# The calculated outward shift of the neighbours, defect formation energy and maximum shift of a host atom of a set of point defects in crystals that contain rhodium

Using SevenNet-l3i5 in SevenNet 0.13.0, we calculated the outward shift of the neighbours, defect formation energy and maximum shift of a host atom of 7 point defects in crystals that contain rhodium, and the results are collected in the table below.

| crystal | crystal structure | defect | mean outward shift of neighbours (Å) | defect formation energy (eV) | max. shift of a host atom (Å) |
|---|---|---|---|---|---|
| ZnRh2O4 | spinel | O vacancy, cell of 55 atoms | -0.064 | 3.0 | 0.3 |
| Rh | fcc | Rh vacancy, cell of 26 atoms | -0.016 | 1.2 | 0.0 |
| PtRh | R-3m | Rh-on-Pt antisite, cell of 32 atoms | -0.006 | -0.1 | 0.0 |
| YRh2 | cubic Laves | Y-on-Rh antisite, cell of 24 atoms | 0.012 | 0.3 | 0.1 |
| CaRh2 | cubic Laves | Rh vacancy, cell of 23 atoms | 0.057 | 0.8 | 0.1 |
| RhPb2 | I4/mcm | Pb-on-Rh antisite, cell of 24 atoms | 0.147 | 1.4 | 0.2 |
| NdRh2Si2 | I4/mmm | Nd-on-Rh antisite, cell of 25 atoms | 0.316 | 3.9 | 0.3 |

No crystal in the table has a defect formation energy above that of the Nd-on-Rh antisite in NdRh2Si2, which comes to 3.9 eV, and none falls below that of the Rh-on-Pt antisite in PtRh, at -0.1 eV. The defect formation energy and the maximum shift of a host atom move together for most of these crystals, a higher defect formation energy generally coming with a larger maximum shift of a host atom. The comparison of the Rh vacancy in Rh with the Y-on-Rh antisite in YRh2 goes against the trend. With 1.2 eV to 0.3 eV, the Rh vacancy in Rh has the higher defect formation energy, but with 0.0 Å to 0.1 Å, its maximum shift of a host atom is the smaller of the two. Energies are quoted for neutral defects, with the pure elements serving as the source and sink of atoms.